Change in volume per atom, distance to the site's neighbours and density of states near the Fermi level across a set of point defects in crystals that contain ruthenium

The table below lists the change in volume per atom, distance to the site's neighbours and density of states near the Fermi level of 8 point defects in crystals that contain ruthenium. All values were calculated with r2SCAN in the unnamed code.

| crystal | crystal structure | defect | change in volume (%) | mean distance to neighbours (Å) | DOS within 0.4 eV of the Fermi level (states/eV per atom) |
|---|---|---|---|---|---|
| K2RuMoO6 | P4/mmm | Ga-doped, cell of 40 atoms | 0.01 | 2.00 | 0.304 |
| Sr2RuSnO6 | I4/m | Ga-doped, cell of 40 atoms | −2.05 | 2.01 | 0.203 |
| TiRuO4 | Cmmm | 25% N | 4.05 | 2.03 | 0.237 |
| BaRu2As2 | I4/mmm | Ga-doped, cell of 25 atoms | −0.28 | 2.45 | 0.381 |
| Al4CuRu | P4/nmm | Pt-doped, cell of 24 atoms | 0.61 | 2.56 | 0.388 |
| AlRu | CsCl type | Mg-doped, cell of 32 atoms | 0.69 | 2.63 | 0.777 |
| ThRu2 | I4_1/amd | Pt-doped, +1% biaxial strain in the (001) plane, cell of 24 atoms | 0.27 | 2.74 | 1.027 |
| NbRu3 | Cu3Au type | 11.1% Zr | 0.58 | 2.79 | 1.080 |

NbRu3 with 11.1% Zr has the highest density of states near the Fermi level in the table (1.080 states/eV per atom), while the lowest density of states near the Fermi level belongs to Ga-doped Sr2RuSnO6 (0.203 states/eV per atom). As a rough trend, the distance to the site's neighbours is larger for crystals whose density of states near the Fermi level is higher. Ga-doped K2RuMoO6 and Ga-doped Sr2RuSnO6 go against this tendency. Ga-doped K2RuMoO6 has the higher density of states near the Fermi level of the two (0.304 states/eV per atom against 0.203 states/eV per atom), but its distance to the site's neighbours (2.00 Å) is smaller than that of Ga-doped Sr2RuSnO6 (2.01 Å).